For 10 crystals of space group Imm2 that contain bismuth we have calculated the band gap and formation energy with PBE, using SIESTA, and the results are collected in the following table. Unlike the other columns, the mean atomic mass is not calculated but follows from the formula alone.

```
crystal,mean atomic mass (u),band gap (eV),formation energy (eV/atom)
Al4In4Bi3As5,98.0,0.00,-0.1673
Sr2ScBiO6,52.5,1.41,-2.4180
Al4In4Bi7As,131.6,0.00,0.0067
Na2Bi2SO3,68.0,1.55,-1.1364
Al4In4BiAs7,81.3,0.00,-0.2940
Sr2Ca2Bi2O,98.5,0.85,-1.5849
BaLaBi,161.7,0.00,-0.6840
ScPb2BiO6,76.4,0.95,-1.5884
Na2Bi2S3O,72.0,0.27,-0.8468
ScSn2BiO6,58.7,0.00,-1.5426
```

If we separate the 6 crystals that contain oxygen from the rest, the mean band gap is 0.84 eV in the first group and 0.00 eV in the second. A higher formation energy mostly goes together with a smaller band gap in this table, although some crystals depart from this. The tendency does not hold for Na2Bi2SO3 and Sr2Ca2Bi2O. Here the crystal with the higher formation energy, Na2Bi2SO3 (−1.1364 eV/atom against −1.5849 eV/atom), has the larger band gap: 1.55 eV against 0.85 eV.